We calculated density of states near the Fermi level and maximum atomic spin moment for 6 crystals of space group C2/m. The method was LDA. The program was GPAW 26.7.0. The results are listed below. Before these calculations, all structures had been relaxed with rev-vdW-DF2. The mean atomic mass follows directly from the formula of each crystal.

```
crystal,DOS within 0.2 eV of the Fermi level (states/eV per atom),max. spin moment of an atom (μB),mean atomic mass (u)
MoSn2Se6,0.619,0.0,90
CoAuSn4,0.636,0.4,122
MnPTe3,0.425,2.5,94
CrPSe3,0.380,2.6,64
CrPTe3,0.379,2.6,93
MnBiTe3,0.356,2.8,129
```

The maximum atomic spin moment ranges from 0.0 μB for MoSn2Se6 to 2.8 μB for MnBiTe3. Where the maximum atomic spin moment is larger, the density of states near the Fermi level is usually lower.

CoAuSn4 and MoSn2Se6 run against this tendency. The maximum atomic spin moment of CoAuSn4 is larger, at 0.4 μB against 0.0 μB. Yet its density of states near the Fermi level is higher, at 0.636 states/eV per atom against 0.619 states/eV per atom. The 3 crystals that contain tellurium have a mean maximum atomic spin moment of 2.6 μB. The others have a mean of 1.0 μB.